Each row of the table is one of 11 crystals of four elements. The columns hold band gap and effective electron mass, and these were computed in GPAW with PBEsol.

```
crystal      structure  band gap (eV)  electron mass (mₑ)
NaAgH2O2          Pma2          1.352               0.652
Ba4Si3GeO12         P1          4.186               0.473
Sr2HfPbO6         Amm2          0.922               0.251
SrCdSn2O6           R3          1.666               0.238
CsNaPb2Br6      P4/mmm          1.407               0.204
Cd5PbSe3S3          Cm          0.755               0.192
Al8Sb4AsP3         R3m          0.351               0.180
Na2Zn2CS          P4mm          0.884               0.156
K3Na3Li6As4         Cm          0.612               0.143
Zn2Cd2Se3S        Fmm2          0.841               0.086
AlGaAg2Te4         I-4          0.655               0.072
```

On the whole, a larger band gap goes with a larger effective electron mass in this table. A few crystals may not follow this. The tendency does not hold everywhere. Take Zn2Cd2Se3S and Al8Sb4AsP3. The band gap of Zn2Cd2Se3S is 0.841 eV and that of Al8Sb4AsP3 is 0.351 eV, so Zn2Cd2Se3S has the larger band gap. Even so, the effective electron mass of Zn2Cd2Se3S is smaller than that of Al8Sb4AsP3, 0.086 mₑ compared with 0.180 mₑ. For the band gap, the two ends of the range are Ba4Si3GeO12 and Al8Sb4AsP3. Ba4Si3GeO12 sits at the top with 4.186 eV, and Al8Sb4AsP3 sits at the bottom with 0.351 eV.